Computed density of states near the Fermi level and net spin moment per atom across crystals of space group P4/nmm

For this table we calculated the density of states near the Fermi level and net spin moment per atom of 15 crystals of space group P4/nmm, using PBEsol as implemented in VASP. Keep in mind that these results say nothing about whether each crystal can be made. Some are known only from calculations.

```
crystal   DOS within 0.2 eV of the Fermi level (states/eV per atom)  net moment per atom (μB)
CaFeSbF                                                        0.30                     0.592
GdAuSb2                                                        0.37                     1.720
VCuTeO                                                         0.51                     0.522
NaMnP                                                          0.53                     0.422
MgMnGe                                                         0.54                     0.631
MnInGe                                                         0.58                     0.748
BaMnPF                                                         0.59                     0.324
Mn2As                                                          0.59                     1.633
MnAu                                                           0.82                     1.801
CsMnP                                                          0.88                     0.556
ThCo2Sn2                                                       0.89                     0.130
TiCo                                                           1.17                     0.481
Mn2Ni                                                          1.36                     0.300
Li2CeP2                                                        1.41                     0.176
TbTe2                                                          2.67                     1.943
```

We see no clear connection between density of states near the Fermi level and net spin moment per atom across these crystals. At the upper end of the density of states near the Fermi level range is TbTe2, with 2.67 states/eV per atom. At the lower end is CaFeSbF, with 0.30 states/eV per atom. For MnInGe and Mn2As the density of states near the Fermi level is almost the same (0.58 states/eV per atom versus 0.59 states/eV per atom), yet the net spin moment per atom of MnInGe is 0.748 μB and that of Mn2As is 1.633 μB.